**Computed transverse speed of sound and density for crystals of four elements**

In a series of SevenNet calculations with SevenNet-l3i5+D3(BJ), the transverse speed of sound and density were determined for 12 crystals of four elements, and the table summarizes the outcome. The mean atomic mass listed for each crystal follows from its formula alone and does not come from the calculations.

| crystal | structure | mean atomic mass (u) | transverse speed of sound (km/s) | density (g/cm³) |
|---|---|---|---|---|
| LiBiSCl2 | Cmcm | 64 | 1.861 | 4.973 |
| TaNbBi2O8 | P2/c | 68 | 2.125 | 7.179 |
| LiGaSeS | I2_12_12_1 | 47 | 2.201 | 3.718 |
| BaSr3Cl4F4 | I4mm | 51 | 2.321 | 4.118 |
| HfTi2Pb3O9 | Cm | 69 | 2.323 | 8.697 |
| Cd4SiSnO8 | P2/m | 52 | 2.609 | 7.125 |
| Na2HfZnO4 | C2/m | 44 | 2.959 | 6.356 |
| AlGaIn6N8 | Pm | 56 | 2.959 | 6.405 |
| AlInCu2O4 | Imm2 | 42 | 3.003 | 5.815 |
| AlInPO5 | P1 | 32 | 3.030 | 4.433 |
| SrTi2PbO6 | Amm2 | 49 | 3.167 | 6.536 |
| GdYSc2O6 | Pmn2_1 | 43 | 3.622 | 5.778 |

The calculated transverse speed of sound reaches its largest value for GdYSc2O6, namely 3.622 km/s, and its smallest for LiBiSCl2, namely 1.861 km/s. As a rule, though not without exceptions, the crystals with a higher transverse speed of sound are those with a lower mean atomic mass. Not all crystals follow the trend, as AlGaIn6N8 and LiGaSeS show. The transverse speed of sound is higher for AlGaIn6N8 (2.959 km/s versus 2.201 km/s), but the mean atomic mass of AlGaIn6N8, 56 u, is higher than that of LiGaSeS, 47 u. A second departure from this tendency appears for HfTi2Pb3O9 and LiBiSCl2: although HfTi2Pb3O9 has the higher transverse speed of sound (2.323 km/s against 1.861 km/s), its mean atomic mass of 69 u is higher than the 64 u found for LiBiSCl2. The comparison of BaSr3Cl4F4 with HfTi2Pb3O9 shows that a similar transverse speed of sound (2.321 km/s and 2.323 km/s) can go along with a distinctly different mean atomic mass (51 u and 69 u).